# Data for crystals of space group Cm: calculated Debye temperature, volume per atom, density and longitudinal speed of sound

We calculated the Debye temperature, volume per atom, density and longitudinal speed of sound of 9 crystals of space group Cm with PET-OMAD-S. The calculations were run in UPET, and the results are collected in the table below.

| crystal | elastic Debye temperature (K) | volume per atom (Å³) | density (g/cm³) | longitudinal speed of sound (km/s) |
|---|---|---|---|---|
| In4Sb3P | 196.3 | 32.08 | 5.5 | 3.6 |
| MgZn3Se4 | 251.3 | 23.30 | 4.8 | 4.2 |
| TaWCN | 582.6 | 10.52 | 15.4 | 6.5 |
| GaIn4Sb3P2 | 221.1 | 29.33 | 5.4 | 3.9 |
| Ta5Sb3As | 282.1 | 19.87 | 12.5 | 4.0 |
| Si4GeSn2C | 378.9 | 20.63 | 4.4 | 5.6 |
| TaNb2W3C5 | 521.1 | 11.22 | 13.2 | 6.3 |
| AlGaIn3N5 | 453.8 | 13.51 | 6.3 | 6.2 |
| Cd4Te3Se | 157.8 | 32.67 | 5.8 | 3.2 |

The highest longitudinal speed of sound in the table belongs to TaWCN (6.5 km/s). The lowest longitudinal speed of sound belongs to Cd4Te3Se (3.2 km/s). Broadly, the longitudinal speed of sound follows the Debye temperature: a higher Debye temperature mostly goes with a higher longitudinal speed of sound. Compare Ta5Sb3As with MgZn3Se4: the Debye temperature of Ta5Sb3As is higher (282.1 K against 251.3 K), while its longitudinal speed of sound is lower (4.0 km/s against 4.2 km/s). This runs against the tendency.